The lattice parameter a and bulk modulus in the following table were computed in UPET 0.3.1 with PET-OMAD-S, for 7 crystals with the zinc-blende structure that contain tellurium.

| crystal | a (Å) | bulk modulus (GPa) |
|---|---|---|
| RhTe | 5.86 | 103.1 |
| PdTe | 5.97 | 82.5 |
| BeTe | 5.61 | 58.3 |
| CdTe | 6.50 | 40.8 |
| MgTe | 6.44 | 40.3 |
| YTe | 6.77 | 38.9 |
| HgTe | 6.52 | 37.4 |

The bulk modulus ranges from 37.4 GPa for HgTe to 103.1 GPa for RhTe. On the whole, the lattice parameter a tends to be smaller where the bulk modulus is higher. RhTe and BeTe go against this. The bulk modulus of RhTe is higher (103.1 GPa against 58.3 GPa), but its lattice parameter a is larger than that of BeTe (5.86 Å against 5.61 Å).